Change in volume per atom and distance to the site's neighbours for a set of point defects in crystals that contain cadmium

The table lists change in volume per atom and distance to the site's neighbours for 6 point defects in crystals that contain cadmium. All values were calculated with PET-OMAD-S in UPET 0.3.1.

```
crystal      crystal structure                                           defect  change in volume (%)  mean distance to neighbours (Å)
Zn2CdS3                   P3m1                       Ga-doped, cell of 36 atoms                -0.844                           2.2946
Zn3CdO4                    R3m                       Li-doped, cell of 32 atoms                -0.994                           1.9878
Cd2Rh                   P4/mmm  25% Pd, −0.8% biaxial strain in the (001) plane                -0.020                           2.7745
Ga2CdSe4                    C2  10% Si, +1.5% biaxial strain in the (110) plane                -0.254                           2.3255
Cd3Hg3TeSe5               P3m1                                         16.7% In                 1.122                           2.8102
ZnCdO2                  Pmn2_1                                           25% In                -0.249                           2.1294
```

The change in volume per atom ranges from -0.994 % for Li-doped Zn3CdO4 to 1.122 % for Cd3Hg3TeSe5 with 16.7% In. Where the change in volume per atom is larger, the distance to the site's neighbours is mostly larger too.

ZnCdO2 with 25% In and Ga-doped Zn2CdS3 go against this tendency. ZnCdO2 with 25% In has the larger change in volume per atom of the two (-0.249 % against -0.844 %). Yet its distance to the site's neighbours is smaller: 2.1294 Å against 2.2946 Å. Of the crystals listed, 3 contain zinc. Their mean change in volume per atom is -0.696 %, against 0.283 % for the others.